This table collects the distance to the site's neighbours and substitution energy of 8 point defects in crystals that contain phosphorus. The values come from r2SCAN+D4 calculations carried out in the unnamed plane-wave code.

| crystal | crystal structure | defect | mean distance to neighbours (Å) | substitution energy (eV) |
|---|---|---|---|---|
| AlGaInP3 | P3m1 | Cd-doped, +1% biaxial strain in the (0001) plane, cell of 24 atoms | 2.520 | 1.16 |
| InP | rock salt | Si-doped, cell of 32 atoms | 2.483 | 0.50 |
| ZnCdSi2P4 | I-4 | Hg-doped, cell of 40 atoms | 2.532 | 0.60 |
| Cu3PSe4 | Pmn2_1 | I-doped, cell of 32 atoms | 2.690 | 0.79 |
| B3PC6N2 | P1 | O-doped, cell of 48 atoms | 1.744 | -0.06 |
| CdP2 | Pna2_1 | Tl-doped, cell of 24 atoms | 2.737 | 1.46 |
| Al4SbAs2P | P-42m | N-doped, cell of 64 atoms | 2.017 | 0.37 |
| AlInP2 | P-4m2 | Ga-doped, cell of 32 atoms | 2.382 | 0.50 |

The distance to the site's neighbours and the substitution energy broadly increase together across the table. An exception is Hg-doped ZnCdSi2P4. With a larger distance to the site's neighbours than Cd-doped AlGaInP3 (2.532 Å and 2.520 Å), it has the lower substitution energy (0.60 eV and 1.16 eV). The distance to the site's neighbours ranges from 1.744 Å for O-doped B3PC6N2 to 2.737 Å for Tl-doped CdP2. Cd-doped AlGaInP3 and Si-doped InP have nearly the same distance to the site's neighbours, 2.520 Å and 2.483 Å, but clearly different substitution energies, 1.16 eV and 0.50 eV.